# Computed values of Young's modulus, volume per atom and formation energy for crystals that contain phosphorus

Listed here are the Young's modulus, volume per atom and formation energy of 15 crystals that contain phosphorus, each value calculated with PET-MAD-S 1.6+D3(BJ) in UPET.

| crystal | Young's modulus (GPa) | volume per atom (Å³) | formation energy (eV/atom) |
|---|---|---|---|
| As4P3Br3 (Cm) | 25.72 | 26.005 | -0.1174 |
| GaBP2 (R3m) | 199.73 | 15.506 | -0.2553 |
| Ga5Sb2P3 (R3m) | 99.50 | 23.129 | -0.3236 |
| In4AsP3 (I2_12_12_1) | 73.83 | 25.991 | -0.3606 |
| GaIn3P4 (P-43m) | 90.58 | 23.912 | -0.3821 |
| Ga6Cu2AsP3Te4 (Fmm2) | 89.92 | 23.538 | -0.3859 |
| AlIn7As2P6 (C2) | 79.69 | 25.258 | -0.3975 |
| AlGa3In2As5P (P1) | 91.94 | 23.753 | -0.4367 |
| Ga3InP4 (P-43m) | 112.07 | 21.233 | -0.4562 |
| AlGa3P2N2 (Cm) | 179.31 | 15.102 | -0.5241 |
| Al4As3P (P-43m) | 105.96 | 21.986 | -0.6223 |
| Al3As2P (P3m1) | 106.43 | 21.780 | -0.6316 |
| Al3As2P (Cc) | 107.43 | 21.778 | -0.6343 |
| Nb4As3P (C2) | 239.00 | 16.857 | -0.9038 |
| TaNb3P4 (C2) | 253.93 | 15.639 | -1.1261 |

Where the volume per atom is larger, the Young's modulus tends to be lower. I note Nb4As3P and AlGa3P2N2 as one departure from the rule. The volume per atom of Nb4As3P (16.857 Å³) is larger than that of AlGa3P2N2 (15.102 Å³), and still its Young's modulus, 239.00 GPa, is higher than 179.31 GPa. Of the crystals listed, TaNb3P4 has the highest Young's modulus (253.93 GPa) and As4P3Br3 the lowest Young's modulus (25.72 GPa).